# Computed Grüneisen parameter, Poisson's ratio and Young's modulus of selected crystals of three elements

For 12 crystals of three elements, the Grüneisen parameter, Poisson's ratio and Young's modulus were calculated with PET-OMAD-S using UPET 0.3.1, and the results are collected in the table below. Unlike the other columns, the mean atomic mass was not calculated. It is fixed by the formula of each crystal.

```
crystal                Grüneisen parameter at 300 K  Poisson's ratio  mean atomic mass (u)  Young's modulus (GPa)
SrAu2Si2 (I4/mmm)                              2.28           0.2984                 107.5                  112.5
SrPbF4 (P4/mmm)                                2.10           0.3490                  61.8                   67.4
HfPdPb (half-Heusler)                          1.97           0.3224                 164.0                  119.2
CaPb3S4 (Pm-3m)                                1.94           0.2796                  98.7                   71.8
Ti3Ru2Os (P-3m1)                               1.79           0.2846                  89.3                  278.4
CoNiSi4 (P4/mmm)                               1.70           0.3004                  38.3                  205.9
SrCa3O4 (Pm-3m)                                1.70           0.2234                  34.0                  174.5
Ba3SrS4 (Pm-3m)                                1.62           0.2596                  78.5                   64.8
Ta2AsP (Pc)                                    1.52           0.2791                 116.9                  255.0
NaSrP (P-62m)                                  1.35           0.2020                  47.2                   68.2
Si3GeC4 (P-43m)                                0.75           0.1817                  25.6                  390.1
AlIn2As3 (Imm2)                                0.57           0.2960                  80.2                   70.2
```

As the Grüneisen parameter becomes larger, the Poisson's ratio mostly becomes higher too, with some exceptions. Compare SrCa3O4 with AlIn2As3: SrCa3O4 has the larger Grüneisen parameter (1.70 against 0.57) but the lower Poisson's ratio (0.2234 against 0.2960). The 3 crystals that contain lead have a mean Poisson's ratio of 0.3170, compared with 0.2584 for the others. Of the crystals in the table, SrPbF4 has the highest Poisson's ratio (0.3490) and Si3GeC4 the lowest Poisson's ratio (0.1817).